Maximum gap near the Fermi level, outward shift of the neighbours, defect formation energy and maximum shift of a host atom for bismuth vacancies

The calculations covered 8 bismuth vacancies. They were done in CP2K 2026.2 with LDA. The table records the maximum gap near the Fermi level, outward shift of the neighbours, defect formation energy and maximum shift of a host atom for each.

```json
[
  {"crystal": "BiSbSe3", "crystal structure": "–", "defect": "Bi vacancy, sheet, cell of 34 atoms", "max. gap near the Fermi level (eV)": 0.69, "mean outward shift of neighbours (Å)": -0.02, "defect formation energy (eV)": 2.90, "max. shift of a host atom (Å)": 0.13},
  {"crystal": "TlBiTeSe", "crystal structure": "R3m", "defect": "Bi vacancy, cell of 27 atoms", "max. gap near the Fermi level (eV)": 0.41, "mean outward shift of neighbours (Å)": 0.07, "defect formation energy (eV)": 2.44, "max. shift of a host atom (Å)": 0.17},
  {"crystal": "SnBiSbSe4", "crystal structure": "R3m", "defect": "Bi vacancy, cell of 27 atoms", "max. gap near the Fermi level (eV)": 0.27, "mean outward shift of neighbours (Å)": 0.05, "defect formation energy (eV)": 1.97, "max. shift of a host atom (Å)": 0.19},
  {"crystal": "BiBrO", "crystal structure": "P4/nmm", "defect": "Bi vacancy, cell of 23 atoms", "max. gap near the Fermi level (eV)": 2.15, "mean outward shift of neighbours (Å)": 0.22, "defect formation energy (eV)": 6.72, "max. shift of a host atom (Å)": 0.22},
  {"crystal": "SnBiSbTe4", "crystal structure": "R3m", "defect": "Bi vacancy, cell of 27 atoms", "max. gap near the Fermi level (eV)": 0.35, "mean outward shift of neighbours (Å)": -0.02, "defect formation energy (eV)": 1.62, "max. shift of a host atom (Å)": 0.23},
  {"crystal": "Bi4Se3", "crystal structure": "R-3m", "defect": "Bi vacancy (next to 6 Se), cell of 27 atoms", "max. gap near the Fermi level (eV)": 0.27, "mean outward shift of neighbours (Å)": 0.09, "defect formation energy (eV)": 1.23, "max. shift of a host atom (Å)": 0.25},
  {"crystal": "GeBiSbTe4", "crystal structure": "R3m", "defect": "Bi vacancy, cell of 27 atoms", "max. gap near the Fermi level (eV)": 0.52, "mean outward shift of neighbours (Å)": -0.03, "defect formation energy (eV)": 1.80, "max. shift of a host atom (Å)": 0.27},
  {"crystal": "AgBiS2", "crystal structure": "R-3m", "defect": "Bi vacancy, cell of 27 atoms", "max. gap near the Fermi level (eV)": 0.66, "mean outward shift of neighbours (Å)": 0.22, "defect formation energy (eV)": 1.48, "max. shift of a host atom (Å)": 0.27}
]
```

Of all the crystals, the Bi vacancy in BiBrO reached the highest defect formation energy: 6.72 eV. The Bi vacancy in Bi4Se3 had the lowest defect formation energy: 1.23 eV. Maximum shift of a host atom and defect formation energy tended to move in opposite directions. A larger maximum shift of a host atom usually came with a lower defect formation energy. The Bi vacancy in BiBrO went against this. Its maximum shift of a host atom was larger than that of the Bi vacancy in TlBiTeSe (0.22 Å against 0.17 Å). Yet its defect formation energy was higher: 6.72 eV against 2.44 eV.

The defects carried no charge. Their energies assumed atoms were exchanged with the pure elements.